The transverse speed of sound and volume per atom of crystals that contain tantalum

We calculate the transverse speed of sound and volume per atom of 7 crystals that contain tantalum with LDA, using SIESTA, and collect the values in the table below.

| crystal | structure | transverse speed of sound (km/s) | volume per atom (Å³) |
|---|---|---|---|
| Ta2VN3 | R32 | 4.504 | 9.8 |
| TaC | rock salt | 4.057 | 10.7 |
| TaCo6W | P-6m2 | 3.414 | 11.1 |
| Hf3TaC4 | Pm-3m | 3.984 | 11.6 |
| TaFe | CsCl type | 2.194 | 13.5 |
| TaZn3 | Cu3Au type | 2.992 | 13.8 |
| TaFeSb | half-Heusler | 2.907 | 16.7 |

TaFeSb has the largest volume per atom in the table, 16.7 Å³, and Ta2VN3 has the smallest, 9.8 Å³. Crystals with a higher transverse speed of sound tend to have a smaller volume per atom, though the relation is not strict. An exception is Hf3TaC4: its transverse speed of sound of 3.984 km/s is higher than that of TaCo6W (3.414 km/s), while its volume per atom of 11.6 Å³ is larger than that of TaCo6W (11.1 Å³).